Data on density of states near the Fermi level and net spin moment per atom for crystals of space group I4/mmm

Calculations with PBE in SIESTA supplied the density of states near the Fermi level and net spin moment per atom shown here for 10 crystals of space group I4/mmm. Before the calculations, each structure was relaxed with PBEsol.

```json
[
  {"crystal": "Sr2CrO4", "DOS within 0.2 eV of the Fermi level (states/eV per atom)": 0.37, "net moment per atom (μB)": 0.28},
  {"crystal": "Hf2Cr3N5", "DOS within 0.2 eV of the Fermi level (states/eV per atom)": 0.42, "net moment per atom (μB)": 0.80},
  {"crystal": "TiAu2", "DOS within 0.2 eV of the Fermi level (states/eV per atom)": 0.56, "net moment per atom (μB)": 0.12},
  {"crystal": "LaMn2Ge2", "DOS within 0.2 eV of the Fermi level (states/eV per atom)": 0.64, "net moment per atom (μB)": 0.80},
  {"crystal": "TiAg3", "DOS within 0.2 eV of the Fermi level (states/eV per atom)": 0.74, "net moment per atom (μB)": 0.16},
  {"crystal": "Fe2Ni", "DOS within 0.2 eV of the Fermi level (states/eV per atom)": 0.75, "net moment per atom (μB)": 1.87},
  {"crystal": "CoCu2", "DOS within 0.2 eV of the Fermi level (states/eV per atom)": 0.77, "net moment per atom (μB)": 0.53},
  {"crystal": "Fe2Pd", "DOS within 0.2 eV of the Fermi level (states/eV per atom)": 0.80, "net moment per atom (μB)": 1.94},
  {"crystal": "Fe2Pt", "DOS within 0.2 eV of the Fermi level (states/eV per atom)": 0.89, "net moment per atom (μB)": 2.01},
  {"crystal": "Fe2CoNi", "DOS within 0.2 eV of the Fermi level (states/eV per atom)": 0.97, "net moment per atom (μB)": 1.82}
]
```

As a rule, though not always, the entries with a larger net spin moment per atom also show a higher density of states near the Fermi level. Consider Hf2Cr3N5 and TiAg3. Although the net spin moment per atom of Hf2Cr3N5 is larger (0.80 μB against 0.16 μB), its density of states near the Fermi level is lower: 0.42 states/eV per atom against 0.74 states/eV per atom. Along the series Fe2Ni 1.87 μB, Fe2Pd 1.94 μB, Fe2Pt 2.01 μB, only one element changes, moving down its group, and the net spin moment per atom rises at each step.